We calculated the elastic constant C12 and elastic constant C33 of 9 crystals that contain hafnium with rev-vdW-DF2 in CP2K 2026.2. The table reports the results.

```
crystal    structure  C12 (GPa)  C33 (GPa)
HfTeSe          P3m1      21.05         41
HfSnSe4        P-3m1      25.72         34
ZrHfSe2S2       P3m1      26.92         43
HfSnS4          P3m1      29.78         36
HfSnS4         P-3m1      30.45         40
HfSeS            R3m      50.95         41
SrHfN2          R-3m      78.08        354
HfO2       CdI2 type      84.71         45
HfTiN2        P4/mmm     203.46        606
```

Where the elastic constant C12 is higher, the elastic constant C33 is usually higher too. Compare HfSnS4 (P3m1) with HfTeSe. The elastic constant C12 is 29.78 GPa for HfSnS4 (P3m1) and 21.05 GPa for HfTeSe. The elastic constant C33, however, is 36 GPa for HfSnS4 (P3m1) and 41 GPa for HfTeSe, so it is lower for HfSnS4 (P3m1). Among these crystals, HfTiN2 reaches the highest elastic constant C12. The crystal with the lowest elastic constant C12 is HfTeSe.